**A table of energy above the bulk, electron affinity and minimum direct gap for sheets that contain tin**

For 6 sheets that contain tin, energy above the bulk, electron affinity and minimum direct gap were computed with Quantum ESPRESSO 7.5 at the rVV10 level and are collected below.

```
crystal             form  energy above the bulk (J/m²)  electron affinity (eV)  minimum direct gap (eV)
GeSnBi4S8       2 layers                           0.4                   5.447                    0.658
GeSnBi4Te8      2 layers                           0.4                   4.575                    0.553
SnSb2Te4    single layer                           0.4                   4.480                    0.855
Ge3SnI8         3 layers                           0.3                   4.099                    1.863
SnS             3 layers                           0.6                   3.594                    1.383
SnO         single layer                           0.4                   3.073                    2.870
```

The largest minimum direct gap in the table belongs to SnO (2.870 eV), the smallest to GeSnBi4Te8 (0.553 eV). A larger minimum direct gap mostly goes with a smaller electron affinity, though not in every case. For GeSnBi4S8 and GeSnBi4Te8, the trend is reversed: 0.658 eV against 0.553 eV in minimum direct gap, but 5.447 eV against 4.575 eV in electron affinity, so the electron affinity of GeSnBi4S8 is larger.